Data set: crystals with the zinc-blende structure and their volume per atom and minimum direct gap

This exercise uses calculated data for 7 crystals with the zinc-blende structure. The table gives volume per atom and minimum direct gap, obtained with rVV10 in VASP 6.6.1. Note on the mass column: it comes from the formula alone, not from the calculations.

| crystal | mean atomic mass (u) | volume per atom (Å³) | minimum direct gap (eV) |
|---|---|---|---|
| BN | 12.4 | 6.01 | 8.74 |
| AlN | 20.5 | 10.75 | 3.97 |
| MgS | 28.2 | 22.94 | 3.23 |
| ZnS | 48.7 | 20.33 | 1.77 |
| GaN | 41.9 | 12.01 | 1.30 |
| AlSb | 74.4 | 30.71 | 1.03 |
| CdS | 72.2 | 26.29 | 0.77 |

The volume per atom ranges from 6.01 Å³ for BN to 30.71 Å³ for AlSb. So AlSb has the largest value, and BN has the smallest. Next we compare the mean atomic mass with the volume per atom. Crystals with a higher mean atomic mass mostly have a larger volume per atom as well.

An example against the trend is ZnS compared with MgS. With 48.7 u against 28.2 u, ZnS has the higher mean atomic mass. Its volume per atom, however, is smaller: 20.33 Å³ against 22.94 Å³. Consider only the 3 crystals that contain nitrogen. Their mean volume per atom comes to 9.59 Å³. The remaining crystals give a mean of 25.07 Å³.